This page collects calculated minimum direct gaps for 7 crystals that contain germanium. The calculations used optB86b-vdW in VASP 6.6.1. Structure relaxation was done separately, with rVV10. Note on the mass column: these values come from the formulas, not from the calculations.

```
crystal            minimum direct gap (eV)  mean atomic mass (u)
GeSnO4 (P-3m1)                        1.62                 42.56
Y2Ge2Te5 (P-3m1)                      0.91                106.79
Ge2SeS (P2_1/m)                       1.19                 64.07
Ge3Sn5O8 (Cm)                         1.53                 58.71
Ge2SeS (Pmc2_1)                       1.27                 64.07
In3GeSbS7 (P3m1)                      0.81                 63.61
Ge2Sb2Te5 (P-3m1)                     0.37                114.09
```

Of all entries, GeSnO4 has the largest minimum direct gap, 1.62 eV. Ge2Sb2Te5 has the smallest one, 0.37 eV. Where the mean atomic mass is higher, the minimum direct gap is usually smaller. An example against the trend: Ge2SeS (P2_1/m) has a mean atomic mass of 64.07 u, In3GeSbS7 one of 63.61 u. The minimum direct gap of Ge2SeS (P2_1/m) is 1.19 eV, which is larger than 0.81 eV for In3GeSbS7.